The table lists minimum direct gap, electron affinity and ionisation energy for 10 films with (110) faces. All values were calculated with HSE06@PBE in GPAW 26.7.0. Before these calculations, all crystal structures had been relaxed with PBE.

```
crystal        crystal structure                     film  minimum direct gap (eV)  electron affinity (eV)  ionisation energy (eV)
Ba2YTaO6(110)              Fm-3m                    6.0 Å                      3.6                     2.5                    6.13
InP(110)                       –    8 Å, P at the surface                      1.8                     3.8                    5.63
LiI(110)               rock salt                   17.0 Å                      4.7                     1.9                    6.54
ZnSe(110)            zinc blende                   14.2 Å                      2.5                     3.8                    6.37
HfSiO4(110)             I4_1/amd                   11.7 Å                      6.3                     2.9                    9.18
InAs(110)                      –  13 Å, As at the surface                      0.9                     4.3                    5.19
Na2S(110)           antifluorite                   13.9 Å                      3.3                     2.2                    5.32
MgZnTe2(110)              Pmc2_1                   11.6 Å                      2.7                     3.3                    6.00
CdSiAs2(110)               I-42d                    6.3 Å                      1.0                     4.5                    5.48
Na2Se(110)          antifluorite                   14.5 Å                      2.9                     2.5                    5.26
```

In general, the larger the minimum direct gap, the smaller the electron affinity. One exception is HfSiO4(110) against Na2S(110). HfSiO4(110) has the larger minimum direct gap (6.3 eV against 3.3 eV), but its electron affinity is larger: 2.9 eV against 2.2 eV.